Calculations with revPBE in VASP 6.6.1 gave the maximum atomic spin moment, density of states near the Fermi level and Fermi velocity shown below for 7 crystals of three elements. Mean atomic mass is derived from the formula, not from the calculations.

```
crystal     structure  mean atomic mass (u)  max. spin moment of an atom (μB)  DOS within 0.2 eV of the Fermi level (states/eV per atom)  mean Fermi velocity (×10⁵ m/s)
Hf2TiMo       Heusler                 125.2                             0.000                                                       2.04                            3.15
CoMoSi   half-Heusler                  61.0                             0.473                                                       1.25                            1.80
NiMoSi   half-Heusler                  60.9                             1.200                                                       0.86                            1.95
VFeC             P3m1                  39.6                             1.324                                                       0.92                            2.25
TiCo2Mo       Heusler                  65.4                             1.439                                                       0.73                            3.17
PdMoSi   half-Heusler                  76.8                             1.630                                                       0.70                            1.88
GaFe2Au        P4/mmm                  94.6                             2.603                                                       0.76                            2.84
```

Sorting by density of states near the Fermi level shows a tendency: a higher density of states near the Fermi level is usually paired with a smaller maximum atomic spin moment. VFeC departs from the tendency relative to NiMoSi: a higher density of states near the Fermi level (0.92 states/eV per atom against 0.86 states/eV per atom) with a larger maximum atomic spin moment (1.324 μB against 1.200 μB). Of all entries, Hf2TiMo has the highest density of states near the Fermi level (2.04 states/eV per atom). The lowest belongs to PdMoSi (0.70 states/eV per atom).